## Volume per atom, band gap, Debye temperature and elastic constant C12 for crystals of three elements

The table below gives calculated volume per atom, band gap, Debye temperature and elastic constant C12 for 12 crystals of three elements, obtained with PBE as implemented in GPAW 26.7.0.

```
crystal                    volume per atom (Å³)  band gap (eV)  elastic Debye temperature (K)  C12 (GPa)
ZnHgSe2 (P3m1)                            27.06          0.000                         184.53      37.23
Li3SbS4 (P-43m)                           29.56          2.597                         188.80       2.37
LaYS3 (P3m1)                              25.15          2.144                         201.17      65.00
NaCuAs (P6_3/mmc)                         21.27          0.000                         255.48      58.84
Sc2PI3 (P4/mmm)                           30.30          0.000                         258.01      24.21
LaYO3 (P3m1)                              15.22          4.038                         303.77     131.02
TiTaRu2 (Heusler)                         15.32          0.000                         337.76     196.36
BaIrO3 (cubic perovskite)                 13.45          0.000                         356.24     132.93
LaAl3Ni (I4mm)                            19.46          0.000                         387.36      36.76
Hf4C3N (Pm-3m)                            12.41          0.000                         551.42     107.10
Sc3GaC (Pm-3m)                            17.95          0.000                         581.39      36.43
ZrNbC2 (P4/mmm)                           12.03          0.000                         743.75     168.99
```

- The values of Debye temperature span from 184.53 K (ZnHgSe2) up to 743.75 K (ZrNbC2).
- On the whole, Debye temperature and volume per atom move in opposite directions: where the Debye temperature is higher, the volume per atom tends to be smaller.
- LaAl3Ni and LaYO3 go against this tendency. The Debye temperature of LaAl3Ni is higher (387.36 K compared with 303.77 K), but its volume per atom, at 19.46 Å³, is larger than the 15.22 Å³ of LaYO3.
- A further case is Sc3GaC, whose Debye temperature (581.39 K) is higher than that of BaIrO3 (356.24 K) but whose volume per atom (17.95 Å³) is larger than that of BaIrO3 (13.45 Å³).
- Averaged over the 3 entries that contain carbon, the Debye temperature is 625.52 K, compared with 274.79 K for the rest.
- For NaCuAs and Sc2PI3, the Debye temperature is much the same, 255.48 K as against 258.01 K. The volume per atom is not: 21.27 Å³ for NaCuAs and 30.30 Å³ for Sc2PI3.